Table of band gaps for crystals with the spinel structure that contain oxygen

Listed below are 8 crystals with the spinel structure that contain oxygen with their band gaps, as obtained from LDA calculations in SIESTA 5.4.2. The crystal structures were relaxed beforehand with PBE. Mean atomic mass: obtained from the formula, not computed. The band gaps given here, calculated with LDA, are expected to be smaller than measured band gaps in most cases.

```
crystal	band gap (eV)	mean atomic mass (u)
ZnIn2O4	1.1	51
ZnGa2O4	2.3	38
Sc2CdO4	2.6	38
Co2CuO4	0.0	35
Cr2CuO4	0.0	33
CdAl2O4	2.6	33
Sc2ZnO4	2.9	31
Co2SiO4	0.0	30
```

Between mean atomic mass and band gap there is no evident correlation here.